For 11 crystals that contain platinum, the density, mean nearest-neighbour distance and density of states near the Fermi level listed here come from calculations with PBE, carried out in GPAW.

```
crystal	structure	density (g/cm³)	mean nearest-neighbour distance (Å)	DOS within 0.2 eV of the Fermi level (states/eV per atom)
AlInPt	half-Heusler	9.26	2.697	0.389
LiGa2Pt	Heusler	9.58	2.679	0.228
CuPt	R-3m	15.28	2.675	0.439
Fe5Pt2Ru	Cmmm	12.13	2.630	1.356
Al4Pt3Rh	R3	11.22	2.582	0.465
Al4CuPt	P4/mmm	5.90	2.547	0.359
PtGe2	Pnnm	10.35	2.533	0.370
Zr2NiPtSi4	Pm	7.45	2.528	0.290
PtIrSi	half-Heusler	15.02	2.461	0.311
Al4Ni3Pt	Pm	7.60	2.454	0.354
Pt3IrSi4	I4mm	12.64	2.440	0.161
```

In this set of crystals, the density does not appear to depend in any clear way on the density of states near the Fermi level. At one end of the range stands CuPt, whose density of 15.28 g/cm³ is the highest here. At the other end is Al4CuPt, with 5.90 g/cm³.